Below are calculated values of electron affinity, ionisation energy and band gap for 7 films with (110) faces. All calculations used PW91 in PySCF. Structures: relaxed in advance with PBEsol, not with the method used for these values.

| crystal | crystal structure | film | electron affinity (eV) | ionisation energy (eV) | band gap (eV) |
|---|---|---|---|---|---|
| SnS(110) | rock salt | 8.1 Å | 3.7 | 4.627 | 0.89 |
| HgTe(110) | zinc blende | 9.2 Å | 4.2 | 4.827 | 0.67 |
| BN(110) | zinc blende | 6.4 Å | 4.4 | 6.648 | 2.27 |
| InTe(110) | C2/m | 8.3 Å | 4.4 | 4.812 | 0.40 |
| HgS(110) | zinc blende | 8.3 Å | 4.6 | 5.465 | 0.84 |
| AgCl(110) | rock salt | 15.4 Å | 4.6 | 5.570 | 0.93 |
| AlP(110) | zinc blende | 9.7 Å | 4.8 | 5.789 | 1.03 |

Crystals with a larger band gap mostly have a higher ionisation energy as well. The tendency does not hold for SnS(110) and HgTe(110). Although SnS(110) has the larger band gap, 0.89 eV against 0.67 eV, its ionisation energy of 4.627 eV is lower than the 4.827 eV of HgTe(110). Of all entries, BN(110) has the highest ionisation energy (6.648 eV). The lowest belongs to SnS(110) (4.627 eV).